Results for crystals of four elements: longitudinal speed of sound, Debye temperature, elastic constant C12 and maximum zone-centre phonon frequency without LO shift

The table lists the longitudinal speed of sound, Debye temperature, elastic constant C12 and maximum zone-centre phonon frequency without LO shift of 8 crystals of four elements, which we calculate with PET-OMat-S in UPET.

| crystal | longitudinal speed of sound (km/s) | elastic Debye temperature (K) | C12 (GPa) | max. phonon at Γ, no LO shift (cm⁻¹) |
|---|---|---|---|---|
| ScAlGa2N4 (P-42m) | 7.58 | 591 | 128.7 | 676.00 |
| ScAl2In3N6 (P31m) | 6.67 | 501 | 104.5 | 669.98 |
| Zn2BeSe2S (P3m1) | 4.89 | 324 | 43.5 | 519.99 |
| Co2NiSiGe (P3m1) | 6.07 | 436 | 185.0 | 443.68 |
| Hf3Co3SiGe2 (P-6) | 5.01 | 362 | 110.7 | 400.28 |
| MnFeCo9Pt (P3m1) | 5.03 | 410 | 92.2 | 263.49 |
| MgCdHgTe3 (P3m1) | 3.03 | 153 | 26.2 | 243.93 |
| Ge3TeSeS (P3m1) | 3.40 | 220 | 25.1 | 229.61 |

The maximum zone-centre phonon frequency without LO shift is highest for ScAlGa2N4, at 676.00 cm⁻¹, and lowest for Ge3TeSeS, at 229.61 cm⁻¹. The maximum zone-centre phonon frequency without LO shift and the Debye temperature tend to move together: where the maximum zone-centre phonon frequency without LO shift is higher, the Debye temperature is usually higher too. Zn2BeSe2S departs from this tendency. Its maximum zone-centre phonon frequency without LO shift is higher than that of MnFeCo9Pt (519.99 cm⁻¹ against 263.49 cm⁻¹), but its Debye temperature is lower (324 K against 410 K).